# A look at densities of states near the Fermi level in crystals of space group R3m

Calculations with rev-vdW-DF2 in CP2K give the densities of states near the Fermi level of 7 crystals of space group R3m, collected in the table below. Structural relaxation was done beforehand, with PBE. The column for mean atomic mass is the exception here: it is read off the formula, not computed.

| crystal | DOS within 0.2 eV of the Fermi level (states/eV per atom) | mean atomic mass (u) |
|---|---|---|
| LaY | 1.46 | 113.91 |
| ZrHfCN | 0.24 | 73.93 |
| HfVCN | 0.46 | 63.86 |
| HfTiCN | 0.31 | 63.09 |
| TaSiC2 | 0.39 | 58.26 |
| Si5Ge4Sn | 0.07 | 54.97 |
| InBP2 | 0.05 | 46.89 |

Looking at density of states near the Fermi level alone, LaY leads with 1.46 states/eV per atom, and InBP2 trails with 0.05 states/eV per atom. By and large, the higher the mean atomic mass, the higher the density of states near the Fermi level. ZrHfCN and TaSiC2 go against this tendency. ZrHfCN has the higher mean atomic mass (73.93 u against 58.26 u), yet its density of states near the Fermi level is lower than that of TaSiC2: 0.24 states/eV per atom compared with 0.39 states/eV per atom.